**Crystals of space group Immm that contain carbon and their volume per atom, formation energy and lattice parameter b**

Below are 16 crystals of space group Immm that contain carbon. Their volume per atom, formation energy and lattice parameter b were calculated with MACE-MPA-0. The program was MACE 0.3.16.

```
crystal    volume per atom (Å³)  formation energy (eV/atom)  b (Å)
Ti4VCN4                    9.43                     -1.5214   4.21
Ti3CN2                     9.67                     -1.5232   4.25
Ti5C2N3                    9.79                     -1.4576   4.27
Ti2TaC3                   10.51                     -0.8623   4.37
HfTi2CN2                  10.48                     -1.5190   4.39
Ta2VC3                    10.56                     -0.5695   4.40
TiTa2C3                   10.84                     -0.7841   4.42
Ta2WC3                    10.98                     -0.3656   4.44
TaNb2CN2                  11.11                     -0.8193   4.48
Ta2NbC3                   11.28                     -0.6120   4.48
Zr2Nb3CN4                 11.63                     -1.1513   4.51
HfTa2C3                   11.53                     -0.8159   4.52
Hf3CN2                    11.85                     -1.6191   4.54
Hf3Ti2C5                  11.73                     -0.9198   4.56
Sc3RuC4                   11.49                     -0.5475   4.58
Hf4TiC5                   12.19                     -0.9691   4.61
```

- The lattice parameter b ranges from 4.21 Å for Ti4VCN4 to 4.61 Å for Hf4TiC5.
- As a rule, a larger volume per atom goes with a larger lattice parameter b in this table.
- Not every pair follows the trend. For Zr2Nb3CN4, the volume per atom is 11.63 Å³ and the lattice parameter b is 4.51 Å. For Sc3RuC4, they are 11.49 Å³ and 4.58 Å. So Zr2Nb3CN4 has the larger volume per atom but the smaller lattice parameter b.
- Take the 5 crystals that contain hafnium. Their lattice parameters b average 4.52 Å. The remaining crystals average 4.40 Å.